What follows is a table of lattice parameter a and minimum direct gap for 15 crystals of space group P3m1 that contain phosphorus, computed with Quantum ESPRESSO at the PBEsol level. Unlike the other columns, the mean atomic mass is not calculated in these runs. It is derived from the formula alone.

```
crystal    a (Å)  minimum direct gap (eV)  mean atomic mass (u)
AlGaSbP     4.07                    0.233                 62.36
GaInAsP     4.07                    0.265                 72.61
GaIn2AsP2   4.10                    0.352                 72.71
AlGaIn4P6   4.04                    0.495                 61.82
AlGaTlP3    3.97                    0.498                 65.67
AlIn3AsP3   4.11                    0.556                 67.41
AlGa2InP4   3.91                    0.847                 50.64
LaAlP2      4.15                    0.870                 56.96
Ga2BP3      3.63                    0.871                 40.53
AlGa7P8     3.83                    1.339                 47.68
AlGa5P6     3.84                    1.373                 46.79
BaMg2AsP    4.41                    1.676                 58.37
AlSiP       3.85                    1.852                 28.68
Al4AsP3     3.90                    1.944                 34.47
Al2GaP3     3.86                    2.022                 36.10
```

The lattice parameter a ranges from 3.63 Å for Ga2BP3 up to 4.41 Å for BaMg2AsP. A higher mean atomic mass mostly goes together with a larger lattice parameter a in this set, with some exceptions. An example that runs the other way is GaInAsP, whose mean atomic mass of 72.61 u is higher than the 58.37 u of BaMg2AsP, while its lattice parameter a, 4.07 Å, is smaller than the 4.41 Å found for BaMg2AsP. The crystals AlGaTlP3 and LaAlP2 likewise depart from the tendency. Although AlGaTlP3 has the higher mean atomic mass of the two, 65.67 u against 56.96 u for LaAlP2, it shows the smaller lattice parameter a, 3.97 Å against 4.15 Å. Splitting the table into the 5 crystals that contain arsenic and all others gives mean lattice parameters a of 4.12 Å and 3.92 Å, respectively.